### Formation energy and Debye temperature for a set of crystals that contain silicon

The table below lists the formation energy and Debye temperature of 8 crystals that contain silicon, all calculated with MACE-MPA-0 in MACE 0.3.16.

| crystal | formation energy (eV/atom) | elastic Debye temperature (K) |
|---|---|---|
| Al7Si7Ge2 (P3m1) | 0.258 | 269.7 |
| Si5Ge3 (P-43m) | 0.020 | 425.2 |
| ZrHf3Si2C2 (Pm) | −0.373 | 370.6 |
| FeNi3Si4 (R3) | −0.505 | 564.0 |
| ZnPt5Si (P4/mmm) | −0.510 | 268.6 |
| Ti3MoSi2 (Fmm2) | −0.644 | 556.4 |
| Si3N4 (I-43d) | −1.050 | 1035.5 |
| Si3GeN4O2 (P1) | −1.462 | 704.1 |

The formation energy and the Debye temperature run roughly against each other: a higher formation energy usually comes with a lower Debye temperature. Si5Ge3 and ZnPt5Si show that the rule can fail. The formation energy is higher for Si5Ge3 (0.020 eV/atom) than for ZnPt5Si (−0.510 eV/atom), whereas the Debye temperature is higher for Si5Ge3 (425.2 K) than for ZnPt5Si (268.6 K). The formation energy ranges from −1.462 eV/atom for Si3GeN4O2 to 0.258 eV/atom for Al7Si7Ge2.